The table lists the density and mean nearest-neighbour distance of 15 crystals that contain tin, calculated with LDA in CP2K. Unlike the other columns, the mean atomic mass requires no calculation beyond the formula.

| crystal | structure | density (g/cm³) | mean atomic mass (u) | mean nearest-neighbour distance (Å) |
|---|---|---|---|---|
| Mg2SiSnN4 | Ama2 | 4.357 | 31.4 | 1.8527 |
| TiSnO4 | Cmmm | 5.847 | 38.4 | 1.9606 |
| CaCuSnO3 | P4mm | 5.266 | 45.1 | 2.0636 |
| SiSn3C2 | P3m1 | 6.315 | 68.0 | 2.0974 |
| Cu2SnS3 | Cc | 4.979 | 57.0 | 2.2734 |
| Si3Sn | C2/m | 3.767 | 50.7 | 2.3826 |
| Mo2Sn2SeS7 | P3m1 | 5.310 | 61.1 | 2.4958 |
| TiSnTeS3 | P3m1 | 4.945 | 65.1 | 2.5241 |
| CoSn | P6/mmm | 9.224 | 88.8 | 2.5592 |
| GeSnSe4 | P2/m | 6.127 | 84.5 | 2.5982 |
| GeSn2Te2Se | P3m1 | 6.474 | 107.4 | 2.8920 |
| Hg2Sn | antifluorite | 10.918 | 173.3 | 2.9503 |
| Sn2TeSe | C2/m | 6.586 | 111.0 | 2.9987 |
| SnPb3Te3S | P4/mmm | 8.034 | 144.4 | 3.0189 |
| HgSnSb2Te5 | P3m1 | 7.394 | 133.4 | 3.0255 |

The table shows a tendency for the mean atomic mass to increase along with the density. Counter to this tendency, the mean atomic mass of TiSnO4 (38.4 u) is lower than that of TiSnTeS3 (65.1 u), even though the density of TiSnO4 is higher (5.847 g/cm³ vs 4.945 g/cm³). Although TiSnTeS3 has the heavier atoms, it has the lower density. The reason is the volume per atom: 21.85 Å³ for TiSnTeS3 against 10.91 Å³ for TiSnO4. The extra room more than offsets the extra mass. Of all entries, Hg2Sn reaches the highest density (10.918 g/cm³), while Si3Sn shows the lowest (3.767 g/cm³). For the 3 crystals that contain silicon, the mean density comes to 4.813 g/cm³. The remaining crystals average 6.759 g/cm³.